## Results for crystals of space group R3m: density of states near the Fermi level, density, mean nearest-neighbour distance and Fermi velocity

The table below holds the density of states near the Fermi level, density, mean nearest-neighbour distance and Fermi velocity of 16 crystals of space group R3m, obtained from LDA calculations performed in SIESTA 5.4.2.

| crystal | DOS within 0.2 eV of the Fermi level (states/eV per atom) | density (g/cm³) | mean nearest-neighbour distance (Å) | mean Fermi velocity (×10⁵ m/s) |
|---|---|---|---|---|
| GePbSeC | 0.347 | 7.94 | 2.2051 | 8.10 |
| NbS2 | 0.842 | 4.83 | 2.4512 | 2.64 |
| Si3C | 0.218 | 2.82 | 2.0096 | 7.83 |
| NbGe2Sb | 0.607 | 7.41 | 2.6327 | 3.42 |
| MgGeSb2 | 0.355 | 4.50 | 2.6636 | 3.80 |
| SiPbBiSb | 0.335 | 7.78 | 2.7176 | 9.78 |
| NiSnSb2 | 0.623 | 6.40 | 2.5329 | 5.66 |
| NbPCl | 0.816 | 4.43 | 2.4766 | 2.84 |
| ZrNbCN | 0.327 | 7.69 | 2.2263 | 6.77 |
| MoAsI | 0.252 | 7.78 | 2.6149 | 3.60 |
| CrCdTe2 | 0.479 | 5.68 | 2.6802 | 3.71 |
| CoNi2Pd | 1.245 | 10.45 | 2.4339 | 2.87 |
| TaNbCN | 0.297 | 11.62 | 2.1697 | 7.91 |
| AlSbP2 | 0.171 | 3.52 | 2.4160 | 4.73 |
| TiMoN2 | 0.494 | 6.17 | 1.9338 | 2.24 |
| CdCoSe2 | 0.816 | 6.14 | 2.3793 | 2.67 |

In most cases, the density of states near the Fermi level is lower where the Fermi velocity is higher. Compared with AlSbP2, GePbSeC has a higher Fermi velocity, 8.10 ×10⁵ m/s against 4.73 ×10⁵ m/s, and nevertheless a higher density of states near the Fermi level, 0.347 states/eV per atom against 0.171 states/eV per atom. Likewise, NiSnSb2 combines a higher Fermi velocity than MoAsI (5.66 ×10⁵ m/s vs. 3.60 ×10⁵ m/s) with a higher density of states near the Fermi level (0.623 states/eV per atom vs. 0.252 states/eV per atom). At the extremes of density of states near the Fermi level lie CoNi2Pd, with 1.245 states/eV per atom, and AlSbP2, with 0.171 states/eV per atom.